## Debye temperature, density and Poisson's ratio across crystals that contain hafnium

In this section we look at 10 crystals that contain hafnium, whose Debye temperature, density and Poisson's ratio were calculated with PBEsol in VASP 6.6.1 and are given in the table below.

```
crystal,structure,elastic Debye temperature (K),density (g/cm³),Poisson's ratio
HfTaB2,P4/mmm,470,12.48,0.245
HfAlB4,Pmmm,703,7.56,0.236
HfNiSi4,R-3m,451,6.35,0.285
HfSnO4,Pmn2_1,498,8.14,0.295
Hf4CN,Cmmm,378,13.24,0.274
MgHf2B6,R-3m,766,8.49,0.142
ZrHf2C3,I4/mmm,586,10.82,0.203
BaHf2SnO6,Pmm2,410,8.33,0.292
HfRhP,half-Heusler,318,10.16,0.350
HfS2,Pca2_1,323,7.05,0.298
```

The table suggests that the Poisson's ratio generally runs against the Debye temperature: crystals whose Debye temperature is higher mostly have a Poisson's ratio that is lower. Looking closely, HfSnO4 and Hf4CN do not fit the pattern. The Debye temperature is 498 K for HfSnO4 and 378 K for Hf4CN, while the Poisson's ratio is 0.295 for HfSnO4 and 0.274 for Hf4CN, so the Poisson's ratio of HfSnO4 is higher. The Debye temperature is highest for MgHf2B6, where it reaches 766 K, and lowest for HfRhP, where it comes to 318 K. If we separate out the 3 crystals that contain boron, their mean Debye temperature comes to 646 K, compared with 423 K for the others.